Computed density of states near the Fermi level and surface energy for films that contain gold

Below are the density of states near the Fermi level and surface energy for 8 films that contain gold. I computed every value with r2SCAN in the unnamed code.

| crystal | crystal structure | film | DOS within 0.2 eV of the Fermi level (states/eV per atom) | surface energy (J/m²) |
|---|---|---|---|---|
| TiAu4(100) | I4/m | 12.9 Å | 0.51 | 1.648 |
| Nb2Au3(110) | I4/mmm | 4.1 Å | 1.15 | 1.680 |
| AgAu3(100) | I4/mmm | 4.1 Å | 0.29 | 1.089 |
| ZnGaAu(10-10) | P-62m | 18.8 Å | 0.33 | 0.922 |
| AuO(001) | C2/c | 10.2 Å | 0.70 | 1.178 |
| Ag8Au(100) | I4/mmm | 8.6 Å | 0.30 | 1.077 |
| CuAu3(311) | Cu3Au type | 4.8 Å | 0.28 | 1.085 |
| Ta8Au(001) | I4/mmm | 3.4 Å | 1.22 | 2.828 |

Crystals with a higher surface energy mostly have a higher density of states near the Fermi level as well, though not in every case. One exception is AgAu3(100): its surface energy is higher than that of ZnGaAu(10-10) (1.089 J/m² against 0.922 J/m²), yet its density of states near the Fermi level is lower (0.29 states/eV per atom against 0.33 states/eV per atom). Ta8Au(001) has the highest density of states near the Fermi level in the table (1.22 states/eV per atom), and CuAu3(311) has the lowest density of states near the Fermi level (0.28 states/eV per atom).